Calculated values of surface energy, mean nearest-neighbour distance and density of states near the Fermi level across films that contain platinum

We compute the surface energy, mean nearest-neighbour distance and density of states near the Fermi level of 14 films that contain platinum with PBE, using the unnamed code, and collect the results in the table below.

```
crystal            crystal structure    film  surface energy (J/m²)  mean nearest-neighbour distance (Å)  DOS within 0.2 eV of the Fermi level (states/eV per atom)
VNiPt(010)                      Imm2   5.5 Å                    2.7                                 2.52                                                       1.72
Co2Pt3Rh(101)                 P4/mmm  10.6 Å                    2.0                                 2.58                                                       1.40
VPt3(111)                 Cu3Au type  13.6 Å                    1.7                                 2.69                                                       1.19
Hf4CdPt(100)                    C2/m  17.3 Å                    2.5                                 2.88                                                       1.02
Fe2CoPt(010)                    Immm   8.5 Å                    1.9                                 2.48                                                       1.02
VCrPt4(100)                     C2/m  12.6 Å                    2.0                                 2.67                                                       0.95
PtTeSe(11-20)                   P3m1   7.8 Å                    0.8                                 2.54                                                       0.65
Al3CoNiPt(110)                  C2/m   4.9 Å                    1.6                                 2.42                                                       0.53
MnPtTe2(10-10)                 P-3m1  11.1 Å                    0.2                                 2.73                                                       0.48
Li2Ga4PtRh(10-10)               R-3m   6.3 Å                    1.0                                 2.58                                                       0.46
Al6CuPt2(100)                 I4/mmm   8.3 Å                    1.3                                 2.51                                                       0.45
Al2Pt(100)                    I4/mcm  15.2 Å                    1.4                                 2.59                                                       0.42
Al3NiPt(11-20)                  P3m1   8.3 Å                    1.5                                 2.47                                                       0.35
Pt2Si3(0001)                P6_3/mmc  18.1 Å                    1.1                                 2.46                                                       0.32
```

A higher surface energy mostly goes with a higher density of states near the Fermi level in this set. Al3NiPt(11-20) and PtTeSe(11-20) illustrate a departure: the surface energy is 1.5 J/m² for Al3NiPt(11-20) and 0.8 J/m² for PtTeSe(11-20), but the density of states near the Fermi level of Al3NiPt(11-20) (0.35 states/eV per atom) is lower than that of PtTeSe(11-20) (0.65 states/eV per atom). The table spans density of states near the Fermi level values between 0.32 states/eV per atom, for Pt2Si3(0001), and 1.72 states/eV per atom, for VNiPt(010).